**Films with (110) faces, electron affinity, band gap and ionisation energy from calculation**

Table contents: electron affinity, band gap and ionisation energy of 7 films with (110) faces, from RPBE calculations performed with GPAW. Crystal structures were relaxed beforehand with LDA.

| crystal | crystal structure | film | electron affinity (eV) | band gap (eV) | ionisation energy (eV) |
|---|---|---|---|---|---|
| LuScAl2N4(110) | – | 8 Å, Lu at the surface | 1.7 | 0.479 | 2.2 |
| ScAlN2(110) | – | 8 Å, Sc at the surface | 2.0 | 1.386 | 3.4 |
| PbTe(110) | rock salt | 13.5 Å | 3.5 | 0.810 | 4.4 |
| InSb(110) | zinc blende | 4.6 Å | 3.3 | 1.207 | 4.5 |
| ScAl2GaN4(110) | – | 8 Å, Ga at the surface | 3.4 | 1.369 | 4.7 |
| Ta2O5(110) | Cmmm | 11.0 Å | 4.1 | 2.252 | 6.4 |
| TiO2(110) | P4_2/mnm | 12.9 Å | 5.0 | 2.199 | 7.2 |

A higher ionisation energy is mostly accompanied by a larger electron affinity. Compared with PbTe(110), InSb(110) has a higher ionisation energy (4.5 eV against 4.4 eV), while its electron affinity is smaller (3.3 eV against 3.5 eV). The 3 crystals that contain scandium have a mean electron affinity of 2.4 eV, against 4.0 eV for the remainder. Among the listed crystals, electron affinity is largest for TiO2(110) (5.0 eV) and smallest for LuScAl2N4(110) (1.7 eV).